# Crystals that contain tungsten: mean nearest-neighbour distance and density

Calculated quantities: mean nearest-neighbour distance and density. Set: 9 crystals that contain tungsten. Method: PBEsol. Program: GPAW.

```json
[
  {"crystal": "TaNbW4", "structure": "F-43m", "mean nearest-neighbour distance (Å)": 2.78, "density (g/cm³)": 16.4},
  {"crystal": "Nb2W5", "structure": "C2/m", "mean nearest-neighbour distance (Å)": 2.74, "density (g/cm³)": 16.3},
  {"crystal": "Re7W3", "structure": "P3m1", "mean nearest-neighbour distance (Å)": 2.72, "density (g/cm³)": 20.6},
  {"crystal": "TaWMo2As6", "structure": "Cm", "mean nearest-neighbour distance (Å)": 2.53, "density (g/cm³)": 9.7},
  {"crystal": "K2AuWF6", "structure": "Fm-3m", "mean nearest-neighbour distance (Å)": 2.34, "density (g/cm³)": 4.0},
  {"crystal": "TaNbWC3", "structure": "P3m1", "mean nearest-neighbour distance (Å)": 2.19, "density (g/cm³)": 12.8},
  {"crystal": "TaWN2", "structure": "Imm2", "mean nearest-neighbour distance (Å)": 2.19, "density (g/cm³)": 15.8},
  {"crystal": "Sr2CuWO6", "structure": "Fm-3m", "mean nearest-neighbour distance (Å)": 2.10, "density (g/cm³)": 7.0},
  {"crystal": "W2Si3C5", "structure": "P3m1", "mean nearest-neighbour distance (Å)": 1.92, "density (g/cm³)": 7.5}
]
```

Of all entries, TaNbW4 has the largest mean nearest-neighbour distance, 2.78 Å, and W2Si3C5 the smallest, 1.92 Å. In general, where the mean nearest-neighbour distance is larger, the density is higher too. Compare TaWMo2As6 (mean nearest-neighbour distance 2.53 Å, density 9.7 g/cm³) with TaWN2 (mean nearest-neighbour distance 2.19 Å, density 15.8 g/cm³). Here the crystal with the larger mean nearest-neighbour distance has the lower density.